# Electron affinity and band gap for a set of films that contain oxygen

Collected here are the electron affinity and band gap of 9 films that contain oxygen, as obtained from LDA calculations in SIESTA. Before these calculations, all structures were relaxed with PBEsol.

| crystal | crystal structure | film | electron affinity (eV) | band gap (eV) |
|---|---|---|---|---|
| TaNO(100) | C2/m | 18.7 Å | 4.9 | 2.076 |
| ScInO3(0001) | R-3 | 9.6 Å | 3.8 | 3.017 |
| ZrHfO4(010) | P2_1/c | 9.7 Å | 3.8 | 3.931 |
| Ag2CO3(001) | P2_1/m | 14.8 Å | 5.6 | 0.794 |
| HfO2(010) | P2_1/c | 5.2 Å | 1.7 | 2.287 |
| TiGeO4(001) | I4_1/a | 7.7 Å | 4.9 | 2.895 |
| SnO2(001) | Pbcn | 7.9 Å | 6.9 | 0.547 |
| MgGeO3(001) | C2/m | 18.7 Å | 4.2 | 2.367 |
| YAlO3(11-20) | R-3c | 10.5 Å | 2.7 | 4.084 |

- With 6.9 eV, SnO2(001) shows the largest electron affinity of the set, whereas HfO2(010), at 1.7 eV, shows the smallest electron affinity.
- Where the band gap is larger, the electron affinity is mostly smaller.
- For ScInO3(0001) and HfO2(010) the tendency does not hold. With 3.017 eV, the band gap of ScInO3(0001) is larger than the 2.287 eV of HfO2(010), yet its electron affinity, 3.8 eV, is larger than 1.7 eV.